With PET-OMat-S in UPET, the density and volume per atom were calculated for 8 crystals of space group P3m1, and the table collects the results. Unlike the other columns, the mean atomic mass is fixed by the formula alone.

| crystal | density (g/cm³) | volume per atom (Å³) | mean atomic mass (u) |
|---|---|---|---|
| ZnPbTeSe | 5.701 | 34.892 | 120 |
| SiGe7 | 4.758 | 23.407 | 67 |
| CoCu | 8.973 | 11.333 | 61 |
| CoNiCu2 | 9.020 | 11.263 | 61 |
| TaNbVN3 | 9.879 | 10.276 | 61 |
| ZrV5CN5 | 6.394 | 9.262 | 36 |
| Mg8SeS7 | 2.194 | 23.551 | 31 |
| Mg4SiSnO8 | 3.780 | 11.675 | 27 |

Of the crystals listed, ZnPbTeSe has the largest volume per atom, at 34.892 Å³, and ZrV5CN5 the smallest volume per atom, at 9.262 Å³. The volume per atom and the density tend to move in opposite directions across the table.

A counterexample is ZnPbTeSe, whose volume per atom of 34.892 Å³ is larger than the 11.675 Å³ of Mg4SiSnO8, while its density, 5.701 g/cm³, is higher than the 3.780 g/cm³ found for Mg4SiSnO8. ZnPbTeSe is denser than Mg4SiSnO8 despite its larger volume per atom, because its atoms are heavier on average: 120 u against 27 u. As density is mean atomic mass over volume per atom, this accounts for the difference.